Collected below are the density, lattice parameter c and effective electron mass of 6 crystals of space group P4/nmm that contain fluorine, obtained from WC calculations carried out with SIESTA 5.4.2. The column for mean atomic mass stands apart from the others, being derived from the formula rather than calculated.

```
crystal	density (g/cm³)	c (Å)	mean atomic mass (u)	electron mass (mₑ)
BaCuTeF	6.6	9.103	86.87	0.3
BaCuSeF	6.3	8.889	74.71	0.4
BaCuSF	5.7	8.859	62.98	0.5
CaCdPF	4.7	8.571	50.62	0.2
BaIF	5.8	7.886	94.41	0.5
BaBrF	5.4	7.389	78.74	0.5
```

At the upper end of the lattice parameter c values stands BaCuTeF with 9.103 Å. The lower end is held by BaBrF, with 7.389 Å. Crystals with a higher density tend to have a larger lattice parameter c as well. A comparison of BaIF with BaCuSF runs the other way. With 5.8 g/cm³ against 5.7 g/cm³, the density of BaIF is higher, while its lattice parameter c, 7.886 Å against 8.859 Å, is smaller. Averaged over the 3 crystals that contain copper, the lattice parameter c is 8.950 Å, whereas the others average 7.949 Å. Replacing one element by the next member below it in the same group, as in BaCuSF 8.859 Å, BaCuSeF 8.889 Å, BaCuTeF 9.103 Å, raises the lattice parameter c at every step.